Distance to the site's neighbours, gap between filled and empty levels, change in volume per atom and maximum atomic spin moment for antimony-doped crystals

The table lists 11 antimony-doped crystals. For each, it gives the distance to the site's neighbours, gap between filled and empty levels, change in volume per atom and maximum atomic spin moment. The values were calculated with PBEsol in VASP.

| crystal | crystal structure | defect | mean distance to neighbours (Å) | gap between filled and empty levels (eV) | change in volume (%) | max. spin moment of an atom (μB) |
|---|---|---|---|---|---|---|
| GeC3O8 | C2 | Sb-doped, cell of 24 atoms | 2.03 | 0.26 | 20.60 | 0.218 |
| MgF2 | P4_2/mnm | Sb-doped, −2.4% biaxial strain in the (001) plane, cell of 24 atoms | 2.28 | 0.71 | 5.58 | 0.346 |
| La2SiO5 | P2_1/c | Sb-doped, cell of 32 atoms | 1.97 | 0.48 | 3.01 | 0.231 |
| SiO2 | Fddd | Sb-doped, cell of 36 atoms | 1.97 | 0.67 | 2.65 | 0.213 |
| Mg4Se3S | Pm | Sb-doped, cell of 32 atoms | 2.78 | 0.38 | 2.62 | 0.261 |
| MnSe | rock salt | Sb-doped, cell of 28 atoms | 2.80 | 0.00 | 2.10 | 4.086 |
| MgZn4BeSe6 | P3m1 | Sb-doped, cell of 36 atoms | 2.82 | 0.00 | 2.00 | 0.238 |
| Ba2ZnGe2O7 | P-42_1m | Sb-doped, cell of 24 atoms | 1.98 | 0.33 | 1.73 | 0.196 |
| ZrSiO4 | I4_1/amd | Sb-doped, cell of 48 atoms | 2.24 | 0.18 | 0.60 | 0.310 |
| Ba2ZrO4 | I4/mmm | Sb-doped, cell of 35 atoms | 2.14 | 0.27 | 0.59 | 0.254 |
| Zr2SiGeO8 | P-4m2 | Sb-doped, cell of 24 atoms | 1.96 | 0.62 | -4.21 | 0.214 |

The maximum atomic spin moment was largest for Sb-doped MnSe (4.086 μB) and smallest for Sb-doped Ba2ZnGe2O7 (0.196 μB). A larger maximum atomic spin moment generally went with a larger distance to the site's neighbours. This was a tendency, not a strict rule. An exception appeared with Sb-doped MgF2. Its maximum atomic spin moment of 0.346 μB exceeded the 0.238 μB of Sb-doped MgZn4BeSe6. Its distance to the site's neighbours of 2.28 Å was nonetheless smaller than that of Sb-doped MgZn4BeSe6, which was 2.82 Å. The same happened with Sb-doped Zr2SiGeO8 and Sb-doped Ba2ZnGe2O7. Sb-doped Zr2SiGeO8 had a larger maximum atomic spin moment (0.214 μB for Sb-doped Zr2SiGeO8, 0.196 μB for Sb-doped Ba2ZnGe2O7). But its distance to the site's neighbours was smaller, at 1.96 Å compared with 1.98 Å. The 3 crystals that contain selenium had a mean maximum atomic spin moment of 1.528 μB. The others averaged 0.248 μB.